In UPET, with PET-MAD-S 1.6, the bulk modulus, shear modulus and elastic constant C33 were calculated for 12 crystals that contain carbon, and the table reports the results.

| crystal | structure | bulk modulus (GPa) | shear modulus (GPa) | C33 (GPa) |
|---|---|---|---|---|
| TiTa2CN2 | P-6m2 | 254.44 | 166.7 | 607.96 |
| W2SiC | P-6m2 | 277.86 | 146.8 | 443.90 |
| HfWMoC2 | R3m | 244.80 | 131.8 | 424.35 |
| HfRuC | P-62m | 244.99 | 136.0 | 414.05 |
| Ti2Ta3V2C7 | R-3m | 234.64 | 160.1 | 376.23 |
| Nb5C2N3 | R-3m | 263.68 | 97.7 | 356.79 |
| Nb4CN3 | P3m1 | 210.70 | 21.3 | 324.54 |
| Sc2CN | P4/mmm | 169.30 | 120.7 | 322.39 |
| HfNb2C | P6_3/mmc | 158.39 | 49.4 | 278.31 |
| Si9C | R3m | 99.13 | 60.8 | 228.46 |
| SrTa3C6 | R3m | 175.04 | 37.9 | 214.34 |
| NaIn2TlC2 | P-6m2 | 46.13 | 22.1 | 46.42 |

Where the bulk modulus is higher, the elastic constant C33 is usually higher too. With a bulk modulus of 263.68 GPa, Nb5C2N3 exceeds HfWMoC2 (244.80 GPa) in this respect, yet the elastic constant C33 of Nb5C2N3, 356.79 GPa, is lower than that of HfWMoC2, 424.35 GPa. Among these crystals, TiTa2CN2 has the highest elastic constant C33, at 607.96 GPa, while NaIn2TlC2 has the lowest, at 46.42 GPa.